In this example, SevenNet 0.13.0 and SevenNet-0 were used to calculate the density, formation energy and lattice parameter a for 6 crystals of space group Pm-3n, and the results are collected in the table below.

```
crystal  density (g/cm³)  formation energy (eV/atom)   a (Å)
VGe3                 6.8                      0.1070  5.0890
Nb3Ni                8.4                     -0.0330  5.1062
Nb3Al                7.2                     -0.1998  5.2094
Zr3Au                9.2                     -0.2948  5.5317
Pt3O4               11.9                     -0.4495  5.6626
MgO                  2.2                     -2.5906  5.6457
```

As a general pattern, the lattice parameter a tends to be smaller where the formation energy is higher. Some crystals may not follow it. Exceptions do occur, such as Pt3O4 compared with MgO. With -0.4495 eV/atom against -2.5906 eV/atom, Pt3O4 has the higher formation energy, but its lattice parameter a (5.6626 Å) is larger than that of MgO (5.6457 Å). A quick scan shows that the lattice parameter a ranges from 5.0890 Å for VGe3 up to 5.6626 Å for Pt3O4.